This table contains 15 crystals that contain zinc. Their volume per atom, density and formation energy were computed with PBEsol in the unnamed plane-wave code. The column of mean atomic mass is taken from the formulae and does not depend on the calculations.

```
crystal     structure  volume per atom (Å³)  density (g/cm³)  formation energy (eV/atom)  mean atomic mass (u)
ZnPb2H6        I4/mmm                  11.2             8.01                      0.3436                 53.98
ZnSnP2          I-42d                  22.3             4.58                     -0.1897                 61.51
Zn2HgTe3           P1                  26.8             7.39                     -0.2029                119.02
ZnAl2SiAs4      I-42m                  22.1             4.20                     -0.2992                 55.89
ZnHg4S5         I-4m2                  24.0             7.11                     -0.3129                102.80
ZnCdSe2          R-3m                  20.2             6.88                     -0.4333                 83.93
ScZn2Te3H       P-6m2                  19.9             6.68                     -0.4756                 79.93
ZnCd5Se6           C2                  24.0             6.34                     -0.4870                 91.77
ZnCd3HgSe5         Cc                  27.0             6.15                     -0.5097                 99.81
Zn2Cd2SeS3       P3m1                  22.6             4.86                     -0.6748                 66.34
MgZnCd2O4        Pmmm                  11.5             6.83                     -1.4485                 47.31
CaZn5Cd2O8       P3m1                  13.4             5.57                     -1.4747                 44.99
CaZn3O4            Cm                  13.0             4.81                     -1.7758                 37.53
Mg2ZnO3         P-6m2                  11.1             4.03                     -2.2748                 27.00
Mg3ZnO4          Pmmm                   9.4             4.45                     -2.4204                 25.29
```

Crystals with a larger volume per atom tend to have a higher mean atomic mass as well. The tendency is not followed by ZnSnP2 and ZnCdSe2. Although the volume per atom of ZnSnP2 is larger (22.3 Å³ against 20.2 Å³), its mean atomic mass is lower than that of ZnCdSe2 (61.51 u against 83.93 u).